We calculated minimum direct gap, mean nearest-neighbour distance and density for 16 crystals that contain silicon with PBE, using VASP 6.6.1, and put the results in the table below. The mean atomic mass is fixed by the formula alone and isn't an output of the calculations.

```json
[
  {"crystal": "Si3Ge4Sn", "structure": "I-42m", "minimum direct gap (eV)": 0.458, "mean nearest-neighbour distance (Å)": 2.461, "mean atomic mass (u)": 61.69, "density (g/cm³)": 4.296},
  {"crystal": "Cd4SiSnO8", "structure": "F-43m", "minimum direct gap (eV)": 0.429, "mean nearest-neighbour distance (Å)": 1.965, "mean atomic mass (u)": 51.74, "density (g/cm³)": 6.421},
  {"crystal": "SiGe4PbN8", "structure": "C2/m", "minimum direct gap (eV)": 0.429, "mean nearest-neighbour distance (Å)": 1.957, "mean atomic mass (u)": 45.56, "density (g/cm³)": 6.957},
  {"crystal": "Cd2SiO4", "structure": "I-42d", "minimum direct gap (eV)": 1.588, "mean nearest-neighbour distance (Å)": 1.821, "mean atomic mass (u)": 45.27, "density (g/cm³)": 5.233},
  {"crystal": "Si3Sb4O12", "structure": "I-43d", "minimum direct gap (eV)": 4.022, "mean nearest-neighbour distance (Å)": 1.730, "mean atomic mass (u)": 40.17, "density (g/cm³)": 4.448},
  {"crystal": "Ag2Si2O5", "structure": "P2", "minimum direct gap (eV)": 1.524, "mean nearest-neighbour distance (Å)": 1.791, "mean atomic mass (u)": 39.10, "density (g/cm³)": 4.311},
  {"crystal": "ZrHfSi2O8", "structure": "P422", "minimum direct gap (eV)": 3.442, "mean nearest-neighbour distance (Å)": 1.767, "mean atomic mass (u)": 37.82, "density (g/cm³)": 6.371},
  {"crystal": "K2Sr2Si2O7", "structure": "P-3", "minimum direct gap (eV)": 3.216, "mean nearest-neighbour distance (Å)": 1.911, "mean atomic mass (u)": 32.43, "density (g/cm³)": 3.021},
  {"crystal": "ZrSiO4", "structure": "F222", "minimum direct gap (eV)": 4.842, "mean nearest-neighbour distance (Å)": 1.741, "mean atomic mass (u)": 30.55, "density (g/cm³)": 2.635},
  {"crystal": "Si2SnO6", "structure": "C2/c", "minimum direct gap (eV)": 3.073, "mean nearest-neighbour distance (Å)": 1.675, "mean atomic mass (u)": 30.10, "density (g/cm³)": 3.965},
  {"crystal": "ZrSi2GeO8", "structure": "I-4", "minimum direct gap (eV)": 2.233, "mean nearest-neighbour distance (Å)": 1.727, "mean atomic mass (u)": 29.00, "density (g/cm³)": 4.917},
  {"crystal": "Mg4SiSnO8", "structure": "P2/m", "minimum direct gap (eV)": 3.375, "mean nearest-neighbour distance (Å)": 1.956, "mean atomic mass (u)": 26.57, "density (g/cm³)": 4.280},
  {"crystal": "TiSiO4", "structure": "F222", "minimum direct gap (eV)": 3.658, "mean nearest-neighbour distance (Å)": 1.694, "mean atomic mass (u)": 23.32, "density (g/cm³)": 2.284},
  {"crystal": "TiSi3O8", "structure": "P3m1", "minimum direct gap (eV)": 4.281, "mean nearest-neighbour distance (Å)": 1.636, "mean atomic mass (u)": 21.68, "density (g/cm³)": 1.893},
  {"crystal": "Na2Si2O5", "structure": "P4/mmm", "minimum direct gap (eV)": 2.629, "mean nearest-neighbour distance (Å)": 1.888, "mean atomic mass (u)": 20.24, "density (g/cm³)": 3.377},
  {"crystal": "LiSiNO", "structure": "Pca2_1", "minimum direct gap (eV)": 5.440, "mean nearest-neighbour distance (Å)": 1.729, "mean atomic mass (u)": 16.26, "density (g/cm³)": 2.688}
]
```

ZrHfSi2O8 and Mg4SiSnO8 have nearly the same minimum direct gap, 3.442 eV and 3.375 eV, but their density differs clearly: 6.371 g/cm³ against 4.280 g/cm³. Minimum direct gap and density mostly pull in opposite directions in this table.

It doesn't hold for Si3Sb4O12 compared with Na2Si2O5. Its minimum direct gap is larger (4.022 eV against 2.629 eV), yet its density, at 4.448 g/cm³, is higher than that of Na2Si2O5, at 3.377 g/cm³. Of the crystals listed, 3 contain germanium. Their minimum direct gap averages 1.040 eV, against 3.194 eV for the remaining ones.